The table lists the surface energy, work function and mean nearest-neighbour distance of 8 films that contain silicon. All values were calculated with r2SCAN+D3(BJ)-ATM in the unnamed code.

```
crystal          crystal structure    film  surface energy (J/m²)  work function (eV)  mean nearest-neighbour distance (Å)
ThGaSi(100)                  I-4m2   8.3 Å                  1.410                3.87                                 2.64
NbSiAs(100)                 P4/nmm  10.4 Å                  2.229                4.47                                 2.57
WSiGe(110)                    I4mm   9.3 Å                  2.384                4.34                                 2.54
HfTiSi3Ge(100)                  C2   8.6 Å                  1.880                4.12                                 2.52
TiWSi2Ge2(110)                F222   8.2 Å                  2.203                4.24                                 2.51
ThCu2Si2(100)               I4/mmm   4.1 Å                  1.906                3.99                                 2.48
RuSi(001)                    P2_13  16.6 Å                  2.545                4.67                                 2.38
Ti3MoSi2C6(100)                 C2   4.8 Å                  1.810                4.24                                 1.86
```

Crystals with a higher surface energy mostly have a larger work function as well. This is a trend, not a strict rule. ThCu2Si2(100) and Ti3MoSi2C6(100) go against this trend. The surface energy of ThCu2Si2(100) is higher (1.906 J/m² against 1.810 J/m²). But its work function is smaller (3.99 eV against 4.24 eV).